Listed here are 14 crystals that contain nickel, each with its formation energy, volume per atom and density of states near the Fermi level as calculated in SIESTA at the vdW-DF-cx level.

```
crystal       structure  formation energy (eV/atom)  volume per atom (Å³)  DOS within 0.2 eV of the Fermi level (states/eV per atom)
SrTiNi2P2           R3m                       -0.79                17.004                                                      0.381
Zn3Ni3Sn2          Pmm2                       -0.05                14.583                                                      0.433
Al4Ni3             C2/m                       -0.38                14.219                                                      0.505
NiPb2TeSe2         P3m1                       -0.23                24.695                                                      0.541
Mn2NiPt            Pmmm                       -0.08                13.307                                                      0.590
Al6Co2Ni          P-3m1                       -0.30                15.122                                                      0.616
Fe2NiPt            Pmmm                       -0.12                12.305                                                      0.628
Ni3Au3Sn2          Amm2                        0.07                15.775                                                      0.646
Ni5AuSn2           Amm2                       -0.05                13.598                                                      0.652
NiPtMo6          P4/mmm                        0.00                14.680                                                      0.823
CaNi2       cubic Laves                       -0.14                14.659                                                      0.874
FeNi               R-3m                        0.01                10.842                                                      0.903
Co3Ni            P4/mmm                        0.01                10.489                                                      1.101
Co2NiPt            Pmmm                       -0.02                11.847                                                      1.148
```

The density of states near the Fermi level ranges from 0.381 states/eV per atom for SrTiNi2P2 up to 1.148 states/eV per atom for Co2NiPt. As a rule of thumb for this table, a higher formation energy goes along with a higher density of states near the Fermi level, though not in every case.

Zn3Ni3Sn2 and Al6Co2Ni break the pattern: Zn3Ni3Sn2 has the higher formation energy of the two (-0.05 eV/atom versus -0.30 eV/atom), and still its density of states near the Fermi level (0.433 states/eV per atom) is lower than that of Al6Co2Ni (0.616 states/eV per atom). For the 3 crystals that contain cobalt, the density of states near the Fermi level averages 0.955 states/eV per atom, whereas the other crystals come to 0.634 states/eV per atom on average.